Calculated maximum shift of a host atom and defect formation energy of point defects in crystals that contain scandium

The table below lists the maximum shift of a host atom and defect formation energy of 7 point defects in crystals that contain scandium, all calculated at the SevenNet-0 level with SevenNet 0.13.0.

| crystal | crystal structure | defect | max. shift of a host atom (Å) | defect formation energy (eV) |
|---|---|---|---|---|
| Sc2AlGaO6 | R3 | Al interstitial, cell of 41 atoms | 0.7 | 2.9 |
| ScInCu2O4 | P-3m1 | In-on-Cu antisite, cell of 32 atoms | 0.1 | -0.2 |
| ScSbTe2Se | – | Te-on-Se antisite, sheet, cell of 35 atoms | 0.0 | 0.1 |
| ScGa2InO6 | R3 | Sc vacancy, cell of 39 atoms | 0.2 | 12.6 |
| ScGaIn2N4 | P3m1 | In-on-Ga antisite, cell of 32 atoms | 0.1 | 0.6 |
| SrSc2O4 | Cmcm | Sc vacancy, cell of 41 atoms | 0.3 | 11.9 |
| CuScO2 | R-3m | Cu vacancy, cell of 27 atoms | 0.1 | 0.6 |

At 12.6 eV, the defect formation energy of the Sc vacancy in ScGa2InO6 is the highest in the table, whereas that of the In-on-Cu antisite in ScInCu2O4, at -0.2 eV, is the lowest. There is a general tendency for the defect formation energy to be higher in those crystals whose maximum shift of a host atom is larger. Compare the Al interstitial in Sc2AlGaO6 with the Sc vacancy in ScGa2InO6. With 0.7 Å against 0.2 Å, the Al interstitial in Sc2AlGaO6 has a larger maximum shift of a host atom, yet its defect formation energy of 2.9 eV is lower than the 12.6 eV of the Sc vacancy in ScGa2InO6.

The defects are neutral, and their energies refer to atoms exchanged with the pure elements.